**Calculated maximum zone-centre phonon frequency without LO shift, formation energy and bulk modulus for crystals that contain tin**

Calculations with PBEsol in Quantum ESPRESSO provide the maximum zone-centre phonon frequency without LO shift, formation energy and bulk modulus of the 11 crystals that contain tin compiled below.

| crystal | structure | max. phonon at Γ, no LO shift (cm⁻¹) | formation energy (eV/atom) | bulk modulus (GPa) |
|---|---|---|---|---|
| BaSrSn | half-Heusler | 98.2 | −0.59 | 24.20 |
| LiAlSn | half-Heusler | 281.9 | −0.20 | 47.71 |
| GeSn | zinc blende | 227.4 | 0.03 | 53.03 |
| SiSn | Imm2 | 428.9 | 0.15 | 56.61 |
| AuSn3 | Cu3Au type | 121.5 | 0.00 | 71.88 |
| ScAuSn | half-Heusler | 208.1 | −0.83 | 102.04 |
| LiZnPtSn | F-43m | 330.6 | −0.53 | 109.93 |
| SnSiO4 | F-43m | 1084.5 | −2.02 | 111.84 |
| LiAgPtSn | F-43m | 331.6 | −0.44 | 117.56 |
| SnSiO4 | Pnc2 | 804.1 | −2.15 | 215.69 |
| HfGe2SnO8 | Cmmm | 796.0 | −2.12 | 218.90 |

Among the entries, the highest maximum zone-centre phonon frequency without LO shift belongs to SnSiO4 (F-43m), at 1084.5 cm⁻¹, and the lowest to BaSrSn, at 98.2 cm⁻¹. The data show a tendency for the maximum zone-centre phonon frequency without LO shift to be higher in crystals whose bulk modulus is higher. Comparing AuSn3 with LiAlSn gives a counterexample. The bulk modulus of AuSn3 (71.88 GPa) exceeds that of LiAlSn (47.71 GPa), while the maximum zone-centre phonon frequency without LO shift of AuSn3 (121.5 cm⁻¹) is lower than that of LiAlSn (281.9 cm⁻¹).